### Results for crystals that contain zirconium: densities of states near the Fermi level

Below are 14 crystals that contain zirconium with their densities of states near the Fermi level, as calculated in VASP 6.6.1 with r2SCAN. Keep in mind that the mean atomic mass is worked out from the formula alone.

| crystal | mean atomic mass (u) | DOS within 0.2 eV of the Fermi level (states/eV per atom) |
|---|---|---|
| Lu3ZrTe4 (Pm-3m) | 140.82 | 0.78 |
| ZrHfTaNb2N5 (Imm2) | 70.65 | 0.36 |
| ZrSiGe2N4 (I-4) | 40.07 | 0.16 |
| ZrTaN2 (P-3m1) | 75.05 | 0.39 |
| ZrO (rock salt) | 53.61 | 0.46 |
| ZrTaW (Imma) | 152.00 | 1.16 |
| Zr2TiMoN4 (I-4m2) | 47.79 | 0.55 |
| Zr5HfAgAu2 (Fmm2) | 126.27 | 0.48 |
| ZrPtP2Cl2 (P2/m) | 69.86 | 0.25 |
| ZrTa3C4 (Pm-3m) | 85.26 | 0.28 |
| ZrTi3Si4 (Pm) | 43.40 | 0.28 |
| Zr4MoC5 (R-3m) | 52.09 | 0.22 |
| ZrHfPdSi (Pm) | 101.05 | 0.68 |
| ZrC2 (P6/mmm) | 38.42 | 0.29 |

On the whole, the density of states near the Fermi level and the mean atomic mass go up together: a higher density of states near the Fermi level tends to come with a higher mean atomic mass. The trend breaks for Zr2TiMoN4 and ZrTa3C4. Zr2TiMoN4 has a density of states near the Fermi level of 0.55 states/eV per atom and ZrTa3C4 one of 0.28 states/eV per atom, yet the mean atomic mass is 47.79 u for Zr2TiMoN4 and 85.26 u for ZrTa3C4, so lower for Zr2TiMoN4. In terms of density of states near the Fermi level, ZrSiGe2N4 sits at the low end with 0.16 states/eV per atom and ZrTaW at the high end with 1.16 states/eV per atom. Looking at the 3 crystals that contain carbon, their density of states near the Fermi level averages 0.26 states/eV per atom. The other crystals average 0.50 states/eV per atom.